Calculated ionisation energy, minimum direct gap and electron affinity for films with (010) faces

We calculated ionisation energy, minimum direct gap and electron affinity for 12 films with (010) faces. All values come from PBEsol calculations carried out in GPAW. Before these calculations, all structures were relaxed with r2SCAN.

| crystal | crystal structure | film | ionisation energy (eV) | minimum direct gap (eV) | electron affinity (eV) |
|---|---|---|---|---|---|
| SiGeO4(010) | Pc | 14.2 Å | 7.668 | 3.25 | 4.443 |
| Ta2O5(010) | Cmmm | 6.6 Å | 5.662 | 2.65 | 4.010 |
| Si2GeN4(010) | P2_1/m | 7.4 Å | 5.654 | 0.97 | 4.687 |
| Al2Ga2AsP3(010) | Cm | 5.9 Å | 5.414 | 0.42 | 4.994 |
| MgCdHgTe3(010) | Imm2 | 4.6 Å | 5.388 | 1.79 | 3.599 |
| Al2GaAsP2(010) | Imm2 | 7.8 Å | 5.375 | 1.68 | 4.186 |
| BiSeI(010) | Pnma | 6.3 Å | 5.281 | 1.37 | 3.927 |
| HgP4(010) | P2_1/c | 13.0 Å | 4.829 | 0.46 | 4.370 |
| Ga4Sb3As(010) | Cm | 10.6 Å | 4.536 | 0.53 | 4.009 |
| CaH2(010) | Pnma | 8.9 Å | 4.459 | 3.31 | 1.343 |
| Pb3Se2S(010) | Immm | 9.1 Å | 4.444 | 0.83 | 3.614 |
| Si5Sn(010) | Imm2 | 11.9 Å, H-capped | 4.165 | 0.60 | 3.561 |

Of all the entries, SiGeO4(010) reaches the highest ionisation energy and Si5Sn(010) the lowest, with 7.668 eV and 4.165 eV respectively. On the whole, electron affinity and ionisation energy rise together in this table: where the electron affinity is larger, the ionisation energy is mostly higher too. The tendency does not hold for HgP4(010) and MgCdHgTe3(010). Although the electron affinity of HgP4(010) is larger (4.370 eV compared with 3.599 eV), its ionisation energy of 4.829 eV is lower than the 5.388 eV of MgCdHgTe3(010). Although the electron affinity of SiGeO4(010) (4.443 eV) is close to that of HgP4(010) (4.370 eV), the two differ noticeably in ionisation energy, with 7.668 eV against 4.829 eV.